This table covers density, elastic constant C13, maximum zone-centre phonon frequency without LO shift and volume per atom for 10 crystals that contain arsenic. The numbers come from calculations. They were run in UPET with PET-OMAD-S. Some crystals in this list exist only on paper. Whether the others can all be made is not shown by these calculations.

| crystal | structure | density (g/cm³) | C13 (GPa) | max. phonon at Γ, no LO shift (cm⁻¹) | volume per atom (Å³) |
|---|---|---|---|---|---|
| KGaCuAs2 | P-4m2 | 4.3 | 19 | 242 | 24.7 |
| Al5GaAs2N4 | P3m1 | 4.1 | 83 | 694 | 14.0 |
| K2Be2BiAs | P-6m2 | 4.1 | 8 | 549 | 25.5 |
| TaAgAs2 | R-3m | 10.1 | 91 | 230 | 18.0 |
| Ga4InAs5 | R3m | 5.4 | 31 | 263 | 23.8 |
| RbSr2AsI2 | P-6m2 | 4.3 | 11 | 180 | 38.0 |
| BaHgAs | P6_3/mmc | 7.8 | 26 | 125 | 29.5 |
| GaTlAsP | R3m | 6.3 | 30 | 327 | 24.9 |
| AlIn6As2P5 | I4mm | 5.8 | 40 | 374 | 20.8 |
| Mg2CuAsP | P3m1 | 4.0 | 45 | 368 | 18.1 |

TaAgAs2 has the highest elastic constant C13 in the table, at 91 GPa. K2Be2BiAs has the lowest, at 8 GPa. The volume per atom tends to go against the elastic constant C13. Crystals whose elastic constant C13 is higher mostly have a volume per atom that is smaller. Not every pair fits. TaAgAs2 has the higher elastic constant C13, 91 GPa compared with 83 GPa for Al5GaAs2N4. Its volume per atom, 18.0 Å³, is larger than the 14.0 Å³ of Al5GaAs2N4.